Calculated band gap, mean nearest-neighbour distance and formation energy of crystals of two elements

We calculate band gap, mean nearest-neighbour distance and formation energy for 10 crystals of two elements with HSE06, using VASP, and list them below.

| crystal | structure | band gap (eV) | mean nearest-neighbour distance (Å) | formation energy (eV/atom) |
|---|---|---|---|---|
| ZrO2 | I4_1/amd | 5.59 | 2.069 | -3.64 |
| ZrO2 | fluorite | 5.03 | 2.196 | -3.60 |
| CdBr2 | fluorite | 1.39 | 3.009 | -0.75 |
| Al2Ru | Fddd | 0.61 | 2.559 | -0.89 |
| HgS | wurtzite | 0.46 | 2.565 | -0.21 |
| FePd3 | Cu3Au type | 0.00 | 2.738 | -0.35 |
| Pd2Si | antifluorite | 0.00 | 2.458 | -0.74 |
| AlSb | NiAs type | 0.00 | 2.853 | -0.02 |
| PtW3 | Pm-3n | 0.00 | 2.570 | 0.07 |
| ZrS | zinc blende | 0.00 | 2.472 | -1.02 |

- Crystals with a higher formation energy tend to have a smaller band gap.
- Compare HgS with ZrS: the formation energy of HgS is higher at -0.21 eV/atom (against -1.02 eV/atom), but its band gap of 0.46 eV is larger than the 0.00 eV of ZrS.
- Splitting the table gives a mean band gap of 3.54 eV for the 3 crystals that contain zirconium and 0.35 eV for the rest.